Formation energy and net spin moment per atom of crystals that contain palladium

Given below are formation energy and net spin moment per atom of 14 crystals that contain palladium, as calculated with PBE using VASP 6.6.1.

```
crystal,structure,formation energy (eV/atom),net moment per atom (μB)
TaV3Pd2C,Fd-3m,-0.19,0.000
Co2Pd3Sb2,Ibam,-0.18,0.000
Sc2CrPdSi3,Pnma,-0.62,0.000
Cr6Be15Pd8,I-42m,-0.21,0.001
ScCoPd,Imma,-0.48,0.328
Ni12Pd2Pt,C2/m,0.05,0.582
Ni12PdPt2,C2/m,0.04,0.583
Mn6FePd,Pm-3,0.17,0.618
SmGa3Pd,I-4m2,-0.62,1.172
Co5Pd3,P-6m2,0.07,1.188
Co5AgPd,P2_1/m,0.18,1.256
Fe3Pd,P-6m2,0.14,2.105
Fe4Pd,I4/mmm,0.02,2.223
Mn4PdPt,R-3m,0.32,2.832
```

For SmGa3Pd and Co5Pd3, the net spin moment per atom is nearly identical (1.172 μB, 1.188 μB), while the formation energy is clearly different (-0.62 eV/atom, 0.07 eV/atom). Where the net spin moment per atom is larger, the formation energy is usually higher as well. Compare Fe4Pd (net spin moment per atom 2.223 μB, formation energy 0.02 eV/atom) with Mn6FePd (net spin moment per atom 0.618 μB, formation energy 0.17 eV/atom). Fe4Pd has the larger net spin moment per atom, yet the lower formation energy. Averaged over the 3 crystals that contain platinum, the formation energy is 0.14 eV/atom. Over the remaining crystals it is -0.16 eV/atom.